The table below gives energy above the bulk and layer spacing for 11 sheets that contain indium, calculated with PET-MAD-S 1.6+D3(BJ) using UPET 0.3.1.

| crystal | form | energy above the bulk (J/m²) | layer spacing (Å) |
|---|---|---|---|
| InSe | 4 layers | 0.446 | 4.7043 |
| InSbSe3 | 2 layers | 0.413 | 9.3426 |
| In2BiSbTe6 | 2 layers | 0.357 | 10.1488 |
| InS | 2 layers | 0.307 | 8.1330 |
| GaInS2 | 3 layers | 0.306 | 7.9355 |
| AlGa2In3Se3S3 | 2 layers | 0.296 | 7.9285 |
| GaInSe2 | 2 layers | 0.296 | 8.1930 |
| InTe | 2 layers | 0.293 | 8.8314 |
| GaIn3Te4 | 2 layers | 0.289 | 8.7203 |
| Ga2In2TeSe3 | 2 layers | 0.281 | 8.4123 |
| In2BrClO2 | 2 layers | 0.237 | 8.3167 |

The layer spacing and the energy above the bulk do not follow each other in any clear way here. The energy above the bulk ranges from 0.237 J/m² for In2BrClO2 to 0.446 J/m² for InSe.